# Crystals of space group Cm: longitudinal speed of sound, formation energy and bulk modulus

Calculated longitudinal speed of sound, formation energy and bulk modulus are given for 16 crystals of space group Cm. The calculations used SevenNet-0 and were run in SevenNet. Unlike the other columns, the mean atomic mass is obtained from the formula and not computed.

```
crystal        longitudinal speed of sound (km/s)  mean atomic mass (u)  formation energy (eV/atom)  bulk modulus (GPa)
Ag2HgSiTeSe2O                                2.55                 93.24                      -0.451                27.3
Cd7Te4Se2S                                   3.04                106.23                      -0.537                36.1
Cu2HgSiTe3S                                  3.07                 96.33                      -0.193                40.9
AlGaIn2Sb4                                   3.34                101.67                      -0.132                38.9
Si5Sn7                                       3.77                 80.95                       0.149                48.5
MnCdSeS                                      3.79                 69.59                      -0.547                48.2
Hf2TaNi2Si3                                  4.95                 92.45                      -0.826               189.1
La2LuY3O9                                    5.37                 57.57                      -3.509               124.0
Li3AlGa2S5O                                  5.38                 30.30                      -1.150                54.5
Al3SbAsP                                     5.51                 51.43                      -0.417                69.7
TaNb2Al7Cu2                                  5.67                 56.89                      -0.298               144.5
YSc2InO6                                     5.92                 38.96                      -3.005               127.6
Zr2HfTiSi8                                   6.12                 52.79                      -0.610               132.9
Sc3InO6                                      6.68                 34.57                      -3.023               137.7
Y2SiGeO7                                     6.81                 35.50                      -2.947               129.1
Al4BP5                                       7.81                 27.36                      -0.482                98.1
```

Of the crystals listed, Hf2TaNi2Si3 has the highest bulk modulus, at 189.1 GPa, and Ag2HgSiTeSe2O the lowest, at 27.3 GPa. A higher longitudinal speed of sound mostly goes with a higher bulk modulus in this set. The tendency does not hold for Al4BP5 compared with Hf2TaNi2Si3. With a higher longitudinal speed of sound (7.81 km/s, against 4.95 km/s for Hf2TaNi2Si3), Al4BP5 has a lower bulk modulus, 98.1 GPa against 189.1 GPa. The results say nothing about whether every crystal listed can be produced. Some of them exist only on paper.